### Band gaps of crystals of space group Cm

For 12 crystals of space group Cm we have calculated the band gaps with LDA, using GPAW 26.7.0, and the results are collected in the following table. All crystal structures were first relaxed with a different method, namely PBE, and then used in these calculations. The mean atomic mass in the table is not a result of the calculations. It follows directly from the formula.

```json
[
  {"crystal": "Ga3InN4", "mean atomic mass (u)": 48, "band gap (eV)": 0.91},
  {"crystal": "Ga7InAs3P5", "mean atomic mass (u)": 61, "band gap (eV)": 0.61},
  {"crystal": "ScTa2GaO8", "mean atomic mass (u)": 50, "band gap (eV)": 3.41},
  {"crystal": "Ge6Sn3Te3Se4S2", "mean atomic mass (u)": 86, "band gap (eV)": 0.44},
  {"crystal": "AlGa2In2As2P3", "mean atomic mass (u)": 64, "band gap (eV)": 0.48},
  {"crystal": "Zr2HfGeO8", "mean atomic mass (u)": 47, "band gap (eV)": 3.28},
  {"crystal": "Al4SbAs2P", "mean atomic mass (u)": 51, "band gap (eV)": 0.84},
  {"crystal": "Ga6SbAs3P2", "mean atomic mass (u)": 69, "band gap (eV)": 0.00},
  {"crystal": "Ga2InAs3", "mean atomic mass (u)": 80, "band gap (eV)": 0.00},
  {"crystal": "YSc2Ga3N6", "mean atomic mass (u)": 39, "band gap (eV)": 0.90},
  {"crystal": "MnHg5Te4Se2", "mean atomic mass (u)": 144, "band gap (eV)": 0.00},
  {"crystal": "MgCd2O3", "mean atomic mass (u)": 50, "band gap (eV)": 0.48}
]
```

Among the 3 crystals that contain oxygen, the mean band gap is 2.39 eV. The remaining crystals have a mean of 0.46 eV. On the whole, the mean atomic mass is lower where the band gap is larger. This is a tendency, not a strict law.

The tendency does not hold for ScTa2GaO8 and YSc2Ga3N6. Here the crystal with the larger band gap, ScTa2GaO8 (3.41 eV against 0.90 eV), has the higher mean atomic mass: 50 u against 39 u. Another departure concerns Ge6Sn3Te3Se4S2 and Ga6SbAs3P2. Although Ge6Sn3Te3Se4S2 has the larger band gap of the two, 0.44 eV as opposed to 0.00 eV, it shows the higher mean atomic mass: 86 u against 69 u for Ga6SbAs3P2.

As a rule, LDA gives band gaps smaller than those found in experiment.